## Summary of calculated density and phonon-limited resistivity at 300 K in crystals of two elements

For 7 crystals of two elements, the table gives the density and phonon-limited resistivity at 300 K. These are calculated values, obtained with PBEsol in the unnamed code.

```
crystal,structure,density (g/cm³),resistivity from phonons at 300 K (μΩ cm)
Zr3O,P6_322,6.9,108.21
Zr2N,Pnnm,6.9,23.05
PdPt,R-3m,17.0,8.39
Y3O,P6_322,5.2,77.61
Hf2N,Pnnm,13.7,28.00
Pd3Pt,Cu3Au type,14.6,9.08
TaPd2,Immm,14.3,14.25
```

On the whole, a higher phonon-limited resistivity at 300 K goes with a lower density, but not in every case. Compare Zr3O and Y3O. The phonon-limited resistivity at 300 K is higher for Zr3O (108.21 μΩ cm against 77.61 μΩ cm), but the density of Zr3O is higher (6.9 g/cm³ against 5.2 g/cm³), contrary to the trend. The density is highest for PdPt, with 17.0 g/cm³, and lowest for Y3O, with 5.2 g/cm³. The mean density is 15.3 g/cm³ for the 3 crystals that contain palladium and 8.2 g/cm³ for all others.